## Data memo: volume per atom and formation energy of crystals that contain dysprosium

Calculations with PBE in VASP 6.6.1 gave the volume per atom and formation energy shown below for 12 crystals that contain dysprosium. Mean atomic mass is derived from the formula, not from the calculations.

| crystal | volume per atom (Å³) | mean atomic mass (u) | formation energy (eV/atom) |
|---|---|---|---|
| Dy5Mn4Co15B6 (P6/mmm) | 12.2 | 66.04 | -0.36 |
| Dy5Fe2B7 (Cmmm) | 15.5 | 71.42 | -0.10 |
| Dy4FeNi2Si12 (Pmm2) | 17.0 | 61.07 | -0.56 |
| Dy3Ni7Ge4 (Pnnm) | 15.5 | 84.92 | -0.58 |
| Dy9Cr4B (P6_3/mmc) | 23.4 | 120.09 | 0.20 |
| DyCoB4 (Pbam) | 9.5 | 44.11 | -0.59 |
| DyCo6Ge6 (P6/mmm) | 13.6 | 73.22 | -0.34 |
| DyMn6Al6 (Immm) | 14.6 | 50.31 | -0.25 |
| DyFe3B (Imma) | 14.2 | 68.17 | -0.15 |
| DyNiSi (Pnma) | 17.0 | 83.09 | -0.82 |
| Dy5Mn9As7 (P-6) | 16.8 | 87.21 | -0.62 |
| DyCr6Ge6 (P6/mmm) | 14.4 | 70.02 | -0.19 |

Sorting by formation energy gives no clear ordering of the mean atomic mass. Dy9Cr4B has the highest formation energy in the table, 0.20 eV/atom, and DyNiSi the lowest, -0.82 eV/atom.